### How crystals that contain sulfur compare in band gap and volume per atom

Using PBEsol as implemented in the unnamed plane-wave code, we computed the band gap and volume per atom of 7 crystals that contain sulfur, and the table shows them side by side. Unlike the other columns, the mean atomic mass comes straight from the formula rather than from the calculations.

```
crystal     structure  band gap (eV)  mean atomic mass (u)  volume per atom (Å³)
Li8Se3SO16         P1            4.2                 20.73                12.720
Sr2SeSO6           Pm            3.7                 38.23                14.463
Mg2Zn2SeS3       P3m1            1.8                 44.32                21.649
Al4CdAs4S         R3m            1.5                 55.21                23.123
Sr6CSN2        P4/mmm            0.0                 59.78                24.362
AlAuS2           P3m1            1.1                 72.02                17.709
CdPb3S4         Pm-3m            0.0                107.78                24.269
```

Among the 3 crystals that contain selenium, the mean band gap is 3.2 eV, compared with 0.7 eV among the others. Where the mean atomic mass is higher, the band gap is usually smaller. AlAuS2 and Sr6CSN2 do not fit the pattern. The mean atomic mass of AlAuS2, 72.02 u, is higher than that of Sr6CSN2, 59.78 u, but its band gap is larger: 1.1 eV versus 0.0 eV.